### Calculated Poisson's ratio and elastic constant C12 of crystals that contain rhodium

For this exercise we take 13 crystals that contain rhodium and tabulate their Poisson's ratio and elastic constant C12. Every value was calculated with PET-MAD-S 1.6, using UPET 0.3.1.

<table>
<tr><th>crystal</th><th>structure</th><th>Poisson's ratio</th><th>C12 (GPa)</th></tr>
<tr><td>RhMo3</td><td>Pm-3n</td><td>0.2977</td><td>113</td></tr>
<tr><td>Rb2LiRhF6</td><td>P-3m1</td><td>0.3334</td><td>20</td></tr>
<tr><td>Al3Rh</td><td>Cu3Au type</td><td>0.2928</td><td>99</td></tr>
<tr><td>Li2AlRh</td><td>F-43m</td><td>0.2980</td><td>69</td></tr>
<tr><td>InRh</td><td>CsCl type</td><td>0.3421</td><td>124</td></tr>
<tr><td>NbV3Rh12</td><td>Im-3m</td><td>0.2581</td><td>173</td></tr>
<tr><td>TiAl2Rh</td><td>P-6m2</td><td>0.3097</td><td>83</td></tr>
<tr><td>CuAgRhIr</td><td>P3m1</td><td>0.2996</td><td>124</td></tr>
<tr><td>BaRh2AsP</td><td>I4mm</td><td>0.2761</td><td>45</td></tr>
<tr><td>NbRh3</td><td>Cu3Au type</td><td>0.2629</td><td>174</td></tr>
<tr><td>Pt5Rh</td><td>P4/mmm</td><td>0.3994</td><td>173</td></tr>
<tr><td>Rh7Sn</td><td>Fm-3m</td><td>0.2857</td><td>176</td></tr>
<tr><td>Rh2IrSn</td><td>I4/mmm</td><td>0.3166</td><td>164</td></tr>
</table>

- Setting the elastic constant C12 against the Poisson's ratio, we find no consistent pattern in these crystals.
- Although NbRh3 and Pt5Rh share practically the same elastic constant C12 (174 GPa, 173 GPa), their Poisson's ratios of 0.2629 and 0.3994 are clearly apart.
- At one end of the range of Poisson's ratios stands Pt5Rh, with 0.3994. At the other end is NbV3Rh12, with 0.2581.